# Crystals that contain vanadium: formation energy and density of states near the Fermi level

With r2SCAN in GPAW 26.7.0, we calculate the formation energy and density of states near the Fermi level of 13 crystals that contain vanadium and list them below. We obtain the mean atomic mass from the formula alone, not from the calculations.

```json
[
  {"crystal": "ZrTi2VSi4", "structure": "Pmmm", "mean atomic mass (u)": 43.8, "formation energy (eV/atom)": -0.442, "DOS within 0.2 eV of the Fermi level (states/eV per atom)": 0.52},
  {"crystal": "NbVO4", "structure": "I-4m2", "mean atomic mass (u)": 34.6, "formation energy (eV/atom)": -2.760, "DOS within 0.2 eV of the Fermi level (states/eV per atom)": 0.33},
  {"crystal": "TaVS5", "structure": "I4mm", "mean atomic mass (u)": 56.0, "formation energy (eV/atom)": -0.542, "DOS within 0.2 eV of the Fermi level (states/eV per atom)": 0.55},
  {"crystal": "VMn3", "structure": "Cu3Au type", "mean atomic mass (u)": 53.9, "formation energy (eV/atom)": 0.411, "DOS within 0.2 eV of the Fermi level (states/eV per atom)": 1.37},
  {"crystal": "V6InSn", "structure": "Pm-3", "mean atomic mass (u)": 67.4, "formation energy (eV/atom)": -0.013, "DOS within 0.2 eV of the Fermi level (states/eV per atom)": 1.66},
  {"crystal": "Nb3VN5", "structure": "Cm", "mean atomic mass (u)": 44.4, "formation energy (eV/atom)": -1.193, "DOS within 0.2 eV of the Fermi level (states/eV per atom)": 0.30},
  {"crystal": "V7Cu", "structure": "I4/mmm", "mean atomic mass (u)": 52.5, "formation energy (eV/atom)": 0.043, "DOS within 0.2 eV of the Fermi level (states/eV per atom)": 1.17},
  {"crystal": "HfTaVN3", "structure": "P3m1", "mean atomic mass (u)": 75.4, "formation energy (eV/atom)": -1.293, "DOS within 0.2 eV of the Fermi level (states/eV per atom)": 0.57},
  {"crystal": "Ta3VC4", "structure": "Pmmm", "mean atomic mass (u)": 80.2, "formation energy (eV/atom)": -0.666, "DOS within 0.2 eV of the Fermi level (states/eV per atom)": 0.38},
  {"crystal": "V3Sb2", "structure": "R-3m", "mean atomic mass (u)": 79.3, "formation energy (eV/atom)": -0.222, "DOS within 0.2 eV of the Fermi level (states/eV per atom)": 0.78},
  {"crystal": "NbV3N4", "structure": "P4/mmm", "mean atomic mass (u)": 37.7, "formation energy (eV/atom)": -1.078, "DOS within 0.2 eV of the Fermi level (states/eV per atom)": 0.77},
  {"crystal": "ZrV2MoSi4", "structure": "Pmm2", "mean atomic mass (u)": 50.2, "formation energy (eV/atom)": -0.253, "DOS within 0.2 eV of the Fermi level (states/eV per atom)": 0.57},
  {"crystal": "Ta4VCN4", "structure": "Cm", "mean atomic mass (u)": 84.3, "formation energy (eV/atom)": -1.103, "DOS within 0.2 eV of the Fermi level (states/eV per atom)": 0.39}
]
```

Where the formation energy is higher, the density of states near the Fermi level tends to be higher too. Ta3VC4 and HfTaVN3 break the tendency. The formation energy is higher for Ta3VC4 (−0.666 eV/atom, against −1.293 eV/atom), while the density of states near the Fermi level is lower for Ta3VC4 (0.38 states/eV per atom, against 0.57 states/eV per atom). Compare also ZrTi2VSi4 and NbV3N4: the formation energy is −0.442 eV/atom for ZrTi2VSi4 and −1.078 eV/atom for NbV3N4, so ZrTi2VSi4 has the higher formation energy. The density of states near the Fermi level, however, is lower for ZrTi2VSi4 (0.52 states/eV per atom) than for NbV3N4 (0.77 states/eV per atom).

Such calculations say nothing about whether each crystal can be made. Some of the crystals listed exist only on paper.